## Computed density and mean nearest-neighbour distance in a set of crystals of two elements

For 13 crystals of two elements, the density and mean nearest-neighbour distance were calculated with PET-MAD-S 1.6, using UPET. The results are given in the following table. Mean atomic masses follow from the formulas alone and are not part of the computed results.

| crystal | structure | density (g/cm³) | mean nearest-neighbour distance (Å) | mean atomic mass (u) |
|---|---|---|---|---|
| ZrHf9 | P-6m2 | 12.5 | 3.14 | 169.8 |
| TaNb6 | I4/mmm | 9.6 | 2.87 | 105.5 |
| PdPt4 | C2/m | 19.2 | 2.76 | 177.3 |
| LaIr3 | R-3m | 15.9 | 2.75 | 178.9 |
| PtSb2 | P-3m1 | 10.0 | 2.70 | 146.2 |
| FeIr3 | Cu3Au type | 19.7 | 2.66 | 158.1 |
| Ru5Mo | P-6m2 | 12.0 | 2.66 | 100.2 |
| SiSn | C2/m | 4.5 | 2.54 | 73.4 |
| PtSe | P4_2/m | 11.4 | 2.44 | 137.0 |
| LiPt | P2_13 | 12.6 | 2.42 | 101.0 |
| Si3Ge5 | Amm2 | 4.0 | 2.40 | 55.9 |
| SiGe | Iba2 | 4.3 | 2.37 | 50.4 |
| Ta2N | I4_1/amd | 15.6 | 2.13 | 125.3 |

As a tendency, the crystals whose mean atomic mass is higher also show a larger mean nearest-neighbour distance. One departure from this concerns FeIr3 and TaNb6. Although the mean atomic mass of FeIr3 is higher, at 158.1 u against 105.5 u, its mean nearest-neighbour distance is smaller, at 2.66 Å against 2.87 Å.

Another exception is found for Ta2N and SiSn. Although Ta2N has the higher mean atomic mass (125.3 u, against 73.4 u for SiSn), its mean nearest-neighbour distance of 2.13 Å is smaller than that of SiSn, which is 2.54 Å. The largest mean nearest-neighbour distance in the table is that of ZrHf9, at 3.14 Å, and the smallest is that of Ta2N, at 2.13 Å.